The table lists maximum shift of a host atom and gap between filled and empty levels for 12 point defects in crystals that contain tungsten. All values were calculated with rev-vdW-DF2 in VASP.

| crystal | crystal structure | defect | max. shift of a host atom (Å) | gap between filled and empty levels (eV) |
|---|---|---|---|---|
| W2Mo2Te3Se5 | Cm | Te-on-Se antisite (site 1 of 5), cell of 24 atoms | 0.08 | 0.7 |
| W2Mo2Te5Se3 | P3m1 | W vacancy (next to 6 Te), cell of 35 atoms | 0.11 | 0.0 |
| W2SeS3 | P3m1 | Se vacancy, cell of 23 atoms | 0.08 | 0.5 |
| WMo3Te6Se2 | Pm | W-on-Mo antisite (site 2 of 3), cell of 24 atoms | 0.01 | 0.7 |
| WMoTe3Se | Cm | Te vacancy (site 6 of 6), cell of 23 atoms | 0.09 | 0.0 |
| WMoTe4 | P-6m2 | Mo interstitial, cell of 25 atoms | 1.50 | 0.0 |
| WMoSeS3 | R3m | Se vacancy, cell of 23 atoms | 0.09 | 0.5 |
| WMo3Te2Se6 | P3m1 | Te-on-Se antisite (site 3 of 6), cell of 36 atoms | 0.09 | 0.6 |
| WMoTeS3 | P3m1 | S vacancy (site 1 of 3), cell of 23 atoms | 0.09 | 0.1 |
| HfWS4 | P-6m2 | Hf vacancy, cell of 23 atoms | 1.42 | 0.3 |
| WSe2 | P6_3/mmc | Li interstitial, −4.5% biaxial strain in the (0001) plane, cell of 25 atoms | 0.94 | 0.0 |
| W2Se3S | Pmn2_1 | W vacancy (next to 3 S and 3 Se), cell of 23 atoms | 0.42 | 0.1 |

The maximum shift of a host atom ranges from 0.01 Å for the W-on-Mo antisite in WMo3Te6Se2 to 1.50 Å for the Mo interstitial in WMoTe4. The maximum shift of a host atom and the gap between filled and empty levels tend to move in opposite directions. The Hf vacancy in HfWS4 and the Te vacancy in WMoTe3Se go against the tendency. The maximum shift of a host atom is larger for the Hf vacancy in HfWS4, at 1.42 Å against 0.09 Å. Its gap between filled and empty levels is still larger, at 0.3 eV against 0.0 eV. The mean maximum shift of a host atom is 0.21 Å among the 9 crystals that contain selenium. It is 1.00 Å among the others.